# Comparing minimum direct gap and electron affinity across sheets that contain selenium

The table lists the minimum direct gap and electron affinity of 12 sheets that contain selenium. All values were calculated with LAK in VASP 6.6.1. The crystal structures were relaxed with PBE+D3(BJ) before these calculations.

```
crystal                             form  minimum direct gap (eV)  electron affinity (eV)
GaSe       turned 180°, Se over a hollow                      2.3                   3.481
WSe2                            2 layers                      1.8                   3.584
In2SeS                          2 layers                      2.2                   3.645
Sb4Se5S                         2 layers                      1.4                   3.953
MoSe2                           3 layers                      1.7                   4.010
Bi2TeSe2                        3 layers                      1.1                   4.563
HfSeS                           2 layers                      2.1                   4.917
HfSe2                           4 layers                      1.9                   4.947
ZrHfSe2S2                   single layer                      1.1                   5.055
SnSe2                           2 layers                      1.5                   5.067
GeSn2Se6                        3 layers                      1.0                   5.268
ZrSn3Se8                        2 layers                      0.8                   5.604
```

The largest minimum direct gap belongs to GaSe, with 2.3 eV. The smallest minimum direct gap belongs to ZrSn3Se8, with 0.8 eV. The electron affinity and the minimum direct gap tend to move in opposite directions. A crystal with a larger electron affinity usually has a smaller minimum direct gap.

HfSe2 does not fit the trend when compared with Sb4Se5S. It has the larger electron affinity of the two (4.947 eV and 3.953 eV). However, its minimum direct gap is larger (1.9 eV and 1.4 eV). One more exception is SnSe2 compared with Bi2TeSe2. Its electron affinity is larger, 5.067 eV against 4.563 eV. Its minimum direct gap is larger, 1.5 eV against 1.1 eV. The mean minimum direct gap is 1.1 eV for the 3 crystals that contain tin. It is 1.7 eV for the other crystals.